**Crystals of the CdI2 type: formation energy, density, mean nearest-neighbour distance and lattice parameter c**

This table lists formation energy, density, mean nearest-neighbour distance and lattice parameter c for 7 crystals of the CdI2 type. All values were calculated with PET-OMat-S in UPET.

| crystal | formation energy (eV/atom) | density (g/cm³) | mean nearest-neighbour distance (Å) | c (Å) |
|---|---|---|---|---|
| Co2Pd | 0.07 | 9.9 | 2.49 | 6.2982 |
| MnCo2 | 0.07 | 9.4 | 2.42 | 5.9795 |
| Fe2Pd | 0.07 | 9.1 | 2.60 | 6.3941 |
| IrRu2 | 0.03 | 15.5 | 2.67 | 6.6351 |
| Fe2Pt | -0.02 | 12.6 | 2.58 | 6.3625 |
| LiIn2 | -0.19 | 5.6 | 3.02 | 7.1868 |
| PtTe2 | -0.43 | 9.6 | 2.72 | 5.4200 |

The mean nearest-neighbour distance ranges from 2.42 Å for MnCo2 to 3.02 Å for LiIn2. Crystals with a higher formation energy mostly have a smaller mean nearest-neighbour distance. Compare Fe2Pd with Fe2Pt. The formation energy of Fe2Pd, 0.07 eV/atom, is higher than the -0.02 eV/atom of Fe2Pt. The mean nearest-neighbour distance of Fe2Pd, 2.60 Å, is larger than the 2.58 Å of Fe2Pt. This goes against the tendency.